Table of distance to the site's neighbours, change in volume per atom and substitution energy for 11 point defects in crystals that contain aluminium. The calculations were done in GPAW with PBEsol.

| crystal | crystal structure | defect | mean distance to neighbours (Å) | change in volume (%) | substitution energy (eV) |
|---|---|---|---|---|---|
| Ti3Al | P6_3/mmc | Si-doped, cell of 24 atoms | 2.7868 | -1.2 | -0.92 |
| Li3Al2 | R-3m | Sn-doped, +1% biaxial strain in the (0001) plane, cell of 35 atoms | 2.9951 | 0.4 | -0.61 |
| Al4SbAs3 | P-43m | Se-doped, cell of 32 atoms | 2.5604 | -1.7 | -0.52 |
| AlCu | NiAs type | Au-doped, cell of 36 atoms | 2.7313 | 1.4 | -0.29 |
| Al2Ga2InAs5 | R3m | S-doped, cell of 30 atoms | 2.5309 | 0.3 | 0.26 |
| ZnAl | WC type | Sn-doped, cell of 36 atoms | 2.8964 | 2.0 | 0.65 |
| Al3SbAs2 | P3m1 | Sn-doped, cell of 24 atoms | 2.6158 | -0.1 | 0.94 |
| AlGa5As6 | P3m1 | Si-doped, cell of 48 atoms | 2.4152 | 0.4 | 1.09 |
| AlBN2 | P3m1 | Si-doped, cell of 36 atoms | 1.7655 | 2.4 | 1.12 |
| AlInAsP | R3m | Hg-doped, cell of 28 atoms | 2.5445 | -0.2 | 1.41 |
| Al4AsP3 | R3m | Ge-doped, cell of 32 atoms | 2.4495 | 0.2 | 1.75 |

Of all crystals in the table, Ge-doped Al4AsP3 has the highest substitution energy (1.75 eV) and Si-doped Ti3Al the lowest substitution energy (-0.92 eV). Distance to the site's neighbours and substitution energy tend to move in opposite directions here: where the distance to the site's neighbours is larger, the substitution energy is mostly lower. Compare Sn-doped ZnAl with Se-doped Al4SbAs3: distance to the site's neighbours is 2.8964 Å and 2.5604 Å, substitution energy is 0.65 eV and -0.52 eV. So Sn-doped ZnAl has the larger distance to the site's neighbours but the higher substitution energy. For Se-doped Al4SbAs3 and Hg-doped AlInAsP the distance to the site's neighbours is close, 2.5604 Å against 2.5445 Å. The substitution energy is not: -0.52 eV against 1.41 eV. We treat the defects as neutral and give their energies for exchange of atoms with the pure elements.